### Band gap and ionisation energy of films that contain silicon from calculation

For 7 films that contain silicon, the band gap and ionisation energy listed here were calculated with HSE06, using VASP. Structural relaxation preceded these calculations and was done with LDA.

```
crystal	crystal structure	film	band gap (eV)	ionisation energy (eV)
Y2Ni2SiTe(11-20)	R3m	8.6 Å	0.405	3.2
Si2Ge2SnC(11-20)	P3m1	3.8 Å	1.198	5.3
Si3Ge(100)	C2/m	18.9 Å, H-capped	1.375	5.0
SiSn(100)	Pmma	8.3 Å, H-capped	1.720	4.9
SiGe2(100)	Pmn2_1	7.8 Å, H-capped	1.918	4.9
SiSe2O6(010)	P2_1/c	6.5 Å	3.799	7.9
SiO2(001)	P4_12_12	8.6 Å	5.443	9.2
```

At the top of the range in ionisation energy stands SiO2(001) with 9.2 eV, while Y2Ni2SiTe(11-20), with 3.2 eV, sits at the bottom. In general, a higher ionisation energy goes together with a larger band gap, though not in every case. Against this tendency, Si2Ge2SnC(11-20) has a higher ionisation energy than SiGe2(100) (5.3 eV against 4.9 eV) but a smaller band gap (1.198 eV against 1.918 eV).